The following 9 crystals that contain titanium are listed with their maximum zone-centre phonon frequency without LO shift and density, as calculated in SevenNet 0.13.0 with SevenNet-l3i5. Mean atomic masses are taken from the formulas, not from the calculations.

| crystal | structure | max. phonon at Γ, no LO shift (cm⁻¹) | mean atomic mass (u) | density (g/cm³) |
|---|---|---|---|---|
| Mg2TiMnO6 | P4/mmm | 779.87 | 25 | 3.76 |
| YTi2Al3O9 | Cmmm | 864.27 | 27 | 4.56 |
| Sc3Ti2N3O4 | I-4m2 | 832.16 | 28 | 4.08 |
| Ca2ZrTiO6 | P4/mcc | 871.46 | 32 | 4.16 |
| TiNbO4 | P-4m2 | 568.30 | 34 | 5.35 |
| TiV | Cmmm | 236.75 | 49 | 5.41 |
| Ti2Nb3WN6 | P3m1 | 606.83 | 54 | 8.48 |
| TiTaNbN3 | I4mm | 534.18 | 61 | 9.59 |
| TiW3Si5 | Cm | 440.87 | 82 | 9.67 |

The highest maximum zone-centre phonon frequency without LO shift belongs to Ca2ZrTiO6, at 871.46 cm⁻¹. The lowest belongs to TiV, at 236.75 cm⁻¹. Density and maximum zone-centre phonon frequency without LO shift tend to move in opposite directions: where density is higher, maximum zone-centre phonon frequency without LO shift is mostly lower. One exception: YTi2Al3O9, with density 4.56 g/cm³, has a maximum zone-centre phonon frequency without LO shift of 864.27 cm⁻¹, while Mg2TiMnO6, with density 3.76 g/cm³, has 779.87 cm⁻¹. So YTi2Al3O9 has the higher density but its maximum zone-centre phonon frequency without LO shift is higher. The same departure occurs for TiTaNbN3 relative to TiV: with density at 9.59 g/cm³ against 5.41 g/cm³, the maximum zone-centre phonon frequency without LO shift of TiTaNbN3 is higher, at 534.18 cm⁻¹ against 236.75 cm⁻¹. The 5 crystals that contain oxygen have a mean maximum zone-centre phonon frequency without LO shift of 783.21 cm⁻¹, the others one of 454.66 cm⁻¹.